This page collects calculated density of states near the Fermi level and maximum atomic spin moment for 7 point defects in crystals that contain sulfur. The calculations used r2SCAN+rVV10 in the unnamed code. We did not relax the structures again here. They had already been relaxed with PBE+D3(BJ).

```
crystal	crystal structure	defect	DOS within 0.4 eV of the Fermi level (states/eV per atom)	max. spin moment of an atom (μB)
VWS4	Amm2	V-on-W antisite, −3% biaxial strain in the (10-10) plane, cell of 24 atoms	0.283	0.8
VWSe2S2	P3m1	W vacancy, cell of 23 atoms	0.402	0.9
ScVSe2S2	P3m1	S-on-Se antisite (next to 3 Sc), cell of 24 atoms	0.364	0.9
V2TeSeS2	P3m1	V vacancy (next to 6 S), cell of 35 atoms	0.312	1.0
VSeS	P-6m2	Se vacancy (site 2 of 2), cell of 35 atoms	0.278	1.6
TaMo3S8	P-6m2	Fe-doped, cell of 36 atoms	0.242	1.6
VWSeS3	P3m1	Cr-doped, cell of 24 atoms	0.215	1.7
```

Where the density of states near the Fermi level is higher, the maximum atomic spin moment is usually smaller. The W vacancy in VWSe2S2 and the V-on-W antisite in VWS4 go against this tendency. The W vacancy in VWSe2S2 has the higher density of states near the Fermi level (0.402 states/eV per atom against 0.283 states/eV per atom), but its maximum atomic spin moment is larger (0.9 μB against 0.8 μB).